### The distance to the site's neighbours and change in volume per atom of point defects in crystals that contain aluminium

We look at 17 point defects in crystals that contain aluminium in this table. The columns hold the distance to the site's neighbours and change in volume per atom. Every value was calculated with UPET 0.3.1 using PET-MAD-S 1.6.

| crystal | crystal structure | defect | mean distance to neighbours (Å) | change in volume (%) |
|---|---|---|---|---|
| AlCuO2 | Pna2_1 | 25% Zn | 2.0324 | 0.3 |
| AlW2N | P6_3/mmc | B-doped, cell of 32 atoms | 2.1696 | 0.8 |
| YSc2Al2N5 | R3m | O-doped, cell of 40 atoms | 2.2382 | 0.2 |
| AlBiO3 | R3c | 12.5% Sb | 2.3663 | 0.5 |
| AlAs | wurtzite | P-doped, cell of 36 atoms | 2.4037 | -0.6 |
| ZrAlMoN3 | I4mm | 6.67% S | 2.4167 | 3.7 |
| Sc2AlN3 | I4/mmm | 6.67% Se | 2.4859 | 9.5 |
| AlGa2As2N | Pm | Cd-doped, cell of 24 atoms | 2.4948 | 1.5 |
| AlGa3Sb4 | R3m | 8.33% Si | 2.6391 | -0.2 |
| Al3Ni2 | R-3m | 7.14% Pd | 2.6593 | 1.1 |
| Cr2Al | I4/mmm | 11.1% Si | 2.6841 | -1.2 |
| Al4Ni3Pt | Cmmm | Zn-doped, cell of 32 atoms | 2.7340 | -0.2 |
| AlRu | P4/mmm | Ir-doped, +3% biaxial strain in the (001) plane, cell of 32 atoms | 2.7897 | 0.1 |
| AlPd | CsCl type | Pb-doped, cell of 32 atoms | 2.7947 | 2.8 |
| AlAg | P2/m | Au-doped, cell of 32 atoms | 2.8852 | 0.1 |
| Ta3Al5 | Pmmm | 8.33% Zr, +1.2% biaxial strain in the (010) plane | 2.9063 | 0.5 |
| Al | hcp | 2.08% In | 2.9144 | 1.4 |

In this set, Al with 2.08% In has the largest distance to the site's neighbours: 2.9144 Å. AlCuO2 with 25% Zn lies at the other end, with 2.0324 Å. Look at the change in volume per atom and distance to the site's neighbours columns side by side. No clear trend appears in this set. The mean distance to the site's neighbours is 2.3610 Å for the 5 crystals that contain nitrogen. It is 2.6508 Å for the others in the table.